In this example we consider 12 films with (001) faces. For each of them the surface energy and mean nearest-neighbour distance were calculated at the PET-OMAD-S+D3(BJ) level using UPET, and the results are collected in the following table.

| crystal | crystal structure | film | surface energy (J/m²) | mean nearest-neighbour distance (Å) |
|---|---|---|---|---|
| Ru2SiGe(001) | P2_1 | 9.5 Å | 3.27 | 2.3790 |
| CoSi(001) | P2_13 | 11.0 Å | 3.10 | 2.2635 |
| WMo2Si6(001) | C222 | 6.6 Å | 2.84 | 2.5180 |
| W2MoSi6(001) | C222 | 19.8 Å | 2.81 | 2.4973 |
| AlGaInN3(001) | P2_1 | 14.7 Å | 2.42 | 1.9095 |
| Ta2ZnO6(001) | C2 | 5.8 Å | 1.63 | 1.8499 |
| ZrSiO4(001) | I4_1/a | 8.0 Å | 1.47 | 1.7310 |
| ZrGeO4(001) | I4_1/a | 7.9 Å | 1.46 | 1.8301 |
| ReTeS(001) | F-43m | 5.0 Å | 1.03 | 2.4297 |
| TaVO5(001) | P2_1/m | 12.4 Å | 0.93 | 1.8025 |
| MgS(001) | rock salt | 10.4 Å | 0.79 | 2.5258 |
| LiCl(001) | rock salt | 7.7 Å | 0.40 | 2.4502 |

We find no clear connection between surface energy and mean nearest-neighbour distance among these crystals. The mean nearest-neighbour distance ranges from 1.7310 Å for ZrSiO4(001) to 2.5258 Å for MgS(001).